# Crystals that contain cobalt compared by mean nearest-neighbour distance, Debye temperature and Young's modulus

We calculated the mean nearest-neighbour distance, Debye temperature and Young's modulus of 18 crystals that contain cobalt with EAM. The calculations used LAMMPS 22 Jul 2025. The table gives the results. Unlike the other columns, the mean atomic mass needs no calculation. The formula gives it.

| crystal | mean atomic mass (u) | mean nearest-neighbour distance (Å) | elastic Debye temperature (K) | Young's modulus (GPa) |
|---|---|---|---|---|
| CoNi4 (C2/m) | 58.7 | 2.49 | 451.3 | 211 |
| FeCo3Ni4 (P2/m) | 58.4 | 2.50 | 420.5 | 183 |
| Co7Cu (Cmm2) | 59.5 | 2.50 | 408.1 | 176 |
| Co2NiCu (P-6m2) | 60.0 | 2.50 | 405.8 | 174 |
| FeCo2Ni4Pd (P-4m2) | 64.4 | 2.51 | 382.1 | 164 |
| CoCu3 (C2/m) | 62.4 | 2.53 | 365.9 | 145 |
| Fe2CoNi (R-3m) | 57.3 | 2.51 | 353.8 | 128 |
| Co10Ag3Pd (Pm) | 72.8 | 2.53 | 341.8 | 145 |
| Co2AgPd (P2/m) | 83.0 | 2.68 | 333.5 | 155 |
| Co6PdPt (P4/mmm) | 81.9 | 2.56 | 329.8 | 156 |
| TaCoCu (Cmcm) | 101.1 | 2.51 | 305.5 | 160 |
| Co4NiPt2 (C2/m) | 97.8 | 2.50 | 299.7 | 154 |
| CoCuAg2 (C2/m) | 84.6 | 2.72 | 289.0 | 116 |
| FeCoNi4Pt6 (I4/mmm) | 126.7 | 2.59 | 267.9 | 158 |
| CoAg3 (Pmm2) | 95.6 | 2.78 | 265.6 | 108 |
| TiCoPtMo (F-43m) | 99.5 | 2.69 | 262.1 | 113 |
| CoCu3Pt3 (Imm2) | 119.3 | 2.51 | 248.4 | 127 |
| AlCoPt (half-Heusler) | 93.7 | 2.47 | 176.9 | 49 |

Crystals with a higher Debye temperature tend to have a lower mean atomic mass. An exception is TaCoCu. Its Debye temperature of 305.5 K is higher than the 176.9 K of AlCoPt. Its mean atomic mass of 101.1 u is higher than the 93.7 u of AlCoPt. Compare FeCoNi4Pt6 and CoAg3. Their Debye temperatures, 267.9 K and 265.6 K, are almost equal. Their mean atomic masses, 126.7 u and 95.6 u, are clearly different.